### Data on maximum shift of a host atom, defect formation energy and density of states near the Fermi level for point defects in crystals that contain lead

We report the calculated maximum shift of a host atom, defect formation energy and density of states near the Fermi level of 12 point defects in crystals that contain lead. All values come from PBEsol runs in the unnamed plane-wave code.

| crystal | crystal structure | defect | max. shift of a host atom (Å) | defect formation energy (eV) | DOS within 0.4 eV of the Fermi level (states/eV per atom) |
|---|---|---|---|---|---|
| LaPb3 | P4/mmm | La vacancy, +1% biaxial strain in the (001) plane, cell of 31 atoms | 0.11 | 2.43 | 0.57 |
| ZrHf2MoPb2 | Immm | Pb-on-Hf antisite, cell of 36 atoms | 0.12 | 1.82 | 0.63 |
| SiGe2Pb | P3m1 | Pb-on-Ge antisite (next to 3 Ge and 1 Si), cell of 36 atoms | 0.21 | 0.57 | 0.17 |
| Ag5Pb2O6 | P-31m | Pb-on-Ag antisite (3-fold site), cell of 26 atoms | 0.46 | -0.67 | 0.17 |
| Ti4HgPbC2 | P-6m2 | Ti vacancy (site 2 of 2), cell of 31 atoms | 0.10 | 4.73 | 0.53 |
| Ca3La3Pb2 | R-3m | La vacancy, cell of 31 atoms | 0.33 | 1.26 | 0.89 |
| Ge7Pb | Pmm2 | Pb-on-Ge antisite (site 4 of 5), cell of 32 atoms | 0.20 | 0.83 | 0.12 |
| Ba2ScPbO6 | Fm-3m | Sc-on-Ba antisite, cell of 30 atoms | 0.99 | -2.03 | 0.72 |
| VPbO3 | P4mm | O vacancy (1-fold site), cell of 29 atoms | 0.30 | 4.52 | 0.41 |
| Na4AuPd3Pb4 | C222 | Na vacancy, cell of 23 atoms | 0.65 | 0.74 | 0.38 |
| Si5Ge5Pb2 | P3m1 | Si vacancy (site 5 of 5), cell of 35 atoms | 0.53 | -0.58 | 0.20 |
| Ba2CaNb4PbO12 | I4/mmm | Pb-on-Ba antisite, cell of 40 atoms | 0.23 | 4.46 | 0.29 |

Crystals with a higher defect formation energy tend to have a smaller maximum shift of a host atom. The trend does not hold for the La vacancy in Ca3La3Pb2 and the Pb-on-Ge antisite in SiGe2Pb. Although the defect formation energy of the La vacancy in Ca3La3Pb2 is higher (1.26 eV versus 0.57 eV), its maximum shift of a host atom, 0.33 Å, is larger than that of the Pb-on-Ge antisite in SiGe2Pb, 0.21 Å. The largest maximum shift of a host atom belongs to the Sc-on-Ba antisite in Ba2ScPbO6 (0.99 Å), the smallest to the Ti vacancy in Ti4HgPbC2 (0.10 Å).

The defects considered carry no charge. Their energies are given for atoms exchanged with the pure elements.